**Table of volume per atom and density for crystals that contain selenium**

Below you find the volume per atom and density for 14 crystals that contain selenium. The numbers are calculated values. We used LDA in SIESTA. The mean atomic mass is not a calculated result. It follows from the formula.

| crystal | volume per atom (Å³) | mean atomic mass (u) | density (g/cm³) |
|---|---|---|---|
| NbW3Se8 (P-6m2) | 19.825 | 106.3 | 8.9 |
| VPt3Se7S (P3m1) | 19.614 | 101.8 | 8.6 |
| Pb4TeSeS2 (C2/m) | 27.765 | 137.4 | 8.2 |
| Ag2Se (I4/mmm) | 20.086 | 98.2 | 8.1 |
| Mo3SnTe7Se (P3m1) | 24.499 | 114.9 | 7.8 |
| ZrMo3Te3Se5 (P3m1) | 22.130 | 96.4 | 7.2 |
| TiMo3Se8 (Pmm2) | 19.591 | 80.6 | 6.8 |
| Ga2HgSe2 (R-3m) | 25.316 | 99.6 | 6.5 |
| ZrMoSe4 (P-6m2) | 21.706 | 83.8 | 6.4 |
| Cd6TeSe5 (P3m1) | 27.813 | 99.7 | 6.0 |
| MoSe3 (Cmcm) | 23.586 | 83.2 | 5.9 |
| ZrSnSe2S2 (P3m1) | 23.193 | 72.0 | 5.2 |
| Zn3Cd2Se2S3 (R3m) | 22.234 | 67.5 | 5.0 |
| Mg2SeS (Ima2) | 24.109 | 39.9 | 2.7 |

Compare the mean atomic mass with the density. On the whole, a higher mean atomic mass comes with a higher density. The tendency does not always hold. For Cd6TeSe5 the mean atomic mass is 99.7 u, for ZrMo3Te3Se5 it is 96.4 u. The density of Cd6TeSe5 is 6.0 g/cm³, which is lower than the 7.2 g/cm³ of ZrMo3Te3Se5. Look at the volume per atom: 27.813 Å³ for Cd6TeSe5 and 22.130 Å³ for ZrMo3Te3Se5. The atoms of Cd6TeSe5 are heavier, but they are spread over more room. Since density is mean atomic mass divided by volume per atom, Cd6TeSe5 comes out less dense. NbW3Se8 has the highest density in the table, at 8.9 g/cm³. Mg2SeS has the lowest density, at 2.7 g/cm³.

One caution: whether all of these crystals can actually be made is not something these calculations show. Some exist only on paper.